### Crystals of the Cu3Au type that contain copper, with calculated elastic constant C44, density, minimum optical phonon frequency and lattice parameter a

The table below lists elastic constant C44, density, minimum optical phonon frequency and lattice parameter a for 8 crystals of the Cu3Au type that contain copper, calculated with EAM in LAMMPS.

```
crystal,C44 (GPa),density (g/cm³),min. optical phonon at Γ (cm⁻¹),a (Å)
Al3Cu,49.5,3.9,161.01,3.963
Cu3Pt,83.8,13.6,143.01,3.614
NiCu3,91.4,8.9,178.75,3.594
CuAg3,56.8,10.2,112.71,4.002
Ni3Cu,118.3,8.9,202.51,3.544
Cu3Pd,56.5,9.7,140.04,3.700
CoCu3,87.0,8.9,178.79,3.597
FeCu3,72.6,8.6,161.40,3.627
```

In general, the elastic constant C44 is lower where the lattice parameter a is larger. CuAg3 and Al3Cu do not follow the tendency. The lattice parameter a is 4.002 Å for CuAg3 and 3.963 Å for Al3Cu, so larger for CuAg3, while the elastic constant C44 of CuAg3 (56.8 GPa) is higher than that of Al3Cu (49.5 GPa). Of all entries, Ni3Cu has the highest elastic constant C44 (118.3 GPa) and Al3Cu the lowest (49.5 GPa).